Germanium vacancies in crystals that contain germanium: maximum shift of a host atom and outward shift of the neighbours

Here we have 17 germanium vacancies in crystals that contain germanium, and the table gives their maximum shift of a host atom and outward shift of the neighbours as we calculate them with GFN1-xTB in tblite 0.8.0.

```json
[
  {"crystal": "Si3Ge3Sn2", "crystal structure": "Pm", "defect": "Ge vacancy (next to 2 Ge and 2 Si), cell of 31 atoms", "max. shift of a host atom (Å)": 2.8, "mean outward shift of neighbours (Å)": -0.7},
  {"crystal": "Si3Ge5Sn2", "crystal structure": "R3m", "defect": "Ge vacancy (site 5 of 5), cell of 29 atoms", "max. shift of a host atom (Å)": 2.1, "mean outward shift of neighbours (Å)": -0.5},
  {"crystal": "Si4Ge5Sn", "crystal structure": "R3m", "defect": "Ge vacancy (site 3 of 5), cell of 29 atoms", "max. shift of a host atom (Å)": 2.0, "mean outward shift of neighbours (Å)": -0.5},
  {"crystal": "SiGeSn", "crystal structure": "P3m1", "defect": "Ge vacancy (next to 4 Si), cell of 23 atoms", "max. shift of a host atom (Å)": 1.6, "mean outward shift of neighbours (Å)": -0.6},
  {"crystal": "Si4Ge4SnC", "crystal structure": "Cm", "defect": "Ge vacancy (site 4 of 4), cell of 29 atoms", "max. shift of a host atom (Å)": 1.2, "mean outward shift of neighbours (Å)": -0.6},
  {"crystal": "Ge11Sn5", "crystal structure": "Pmm2", "defect": "Ge vacancy (site 4 of 7), cell of 31 atoms", "max. shift of a host atom (Å)": 0.9, "mean outward shift of neighbours (Å)": -0.6},
  {"crystal": "Si3Ge4Sn", "crystal structure": "Pmm2", "defect": "Ge vacancy (next to 2 Si and 2 Sn), cell of 31 atoms", "max. shift of a host atom (Å)": 0.8, "mean outward shift of neighbours (Å)": -0.6},
  {"crystal": "GeSn3", "crystal structure": "P-4m2", "defect": "Ge vacancy, −1.6% biaxial strain in the (001) plane, cell of 31 atoms", "max. shift of a host atom (Å)": 0.7, "mean outward shift of neighbours (Å)": -0.7},
  {"crystal": "SiGe", "crystal structure": "Cm", "defect": "Ge vacancy (site 3 of 4), −2% biaxial strain in the (11-20) plane, cell of 31 atoms", "max. shift of a host atom (Å)": 0.6, "mean outward shift of neighbours (Å)": -0.4},
  {"crystal": "Si3Ge2Sn", "crystal structure": "Imm2", "defect": "Ge vacancy (next to 2 Ge and 2 Sn), cell of 29 atoms", "max. shift of a host atom (Å)": 0.6, "mean outward shift of neighbours (Å)": -0.3},
  {"crystal": "Si3GeSnC3", "crystal structure": "P3m1", "defect": "Ge vacancy, cell of 31 atoms", "max. shift of a host atom (Å)": 0.5, "mean outward shift of neighbours (Å)": -0.4},
  {"crystal": "Si4Ge3C", "crystal structure": "P-43m", "defect": "Ge vacancy, cell of 31 atoms", "max. shift of a host atom (Å)": 0.4, "mean outward shift of neighbours (Å)": -0.3},
  {"crystal": "SiGe2", "crystal structure": "C2/m", "defect": "Ge vacancy (next to 2 Ge and 2 Si), +0.5% biaxial strain in the (001) plane, cell of 35 atoms", "max. shift of a host atom (Å)": 0.3, "mean outward shift of neighbours (Å)": -0.2},
  {"crystal": "Si2Ge5Sn", "crystal structure": "P3m1", "defect": "Ge vacancy (site 4 of 5), cell of 31 atoms", "max. shift of a host atom (Å)": 0.2, "mean outward shift of neighbours (Å)": -0.1},
  {"crystal": "SiGe3", "crystal structure": "C2/m", "defect": "Ge vacancy (site 6 of 6), cell of 31 atoms", "max. shift of a host atom (Å)": 0.2, "mean outward shift of neighbours (Å)": -0.1},
  {"crystal": "Si3Ge5", "crystal structure": "Cm", "defect": "Ge vacancy (site 10 of 10), cell of 31 atoms", "max. shift of a host atom (Å)": 0.2, "mean outward shift of neighbours (Å)": -0.1},
  {"crystal": "SiGe7", "crystal structure": "Amm2", "defect": "Ge vacancy (site 2 of 5), cell of 31 atoms", "max. shift of a host atom (Å)": 0.1, "mean outward shift of neighbours (Å)": -0.1}
]
```

The maximum shift of a host atom runs from 0.1 Å for the Ge vacancy in SiGe7 up to 2.8 Å for the Ge vacancy in Si3Ge3Sn2. If we compare any two crystals, the one with the larger maximum shift of a host atom most often has the smaller outward shift of the neighbours. Take the Ge vacancy in Si3Ge5Sn2 and the Ge vacancy in GeSn3. The maximum shift of a host atom of the Ge vacancy in Si3Ge5Sn2 is larger, 2.1 Å against 0.7 Å, but its outward shift of the neighbours, -0.5 Å, is larger than that of the Ge vacancy in GeSn3, -0.7 Å. Now look at the Ge vacancy in Si4Ge5Sn and the Ge vacancy in Ge11Sn5, which give another exception. The maximum shift of a host atom of the Ge vacancy in Si4Ge5Sn is larger (2.0 Å versus 0.9 Å), but its outward shift of the neighbours comes out larger than that of the Ge vacancy in Ge11Sn5 (-0.5 Å versus -0.6 Å). Averaging the maximum shift of a host atom over the 11 crystals that contain tin gives 1.2 Å. Over the remaining crystals it gives 0.3 Å.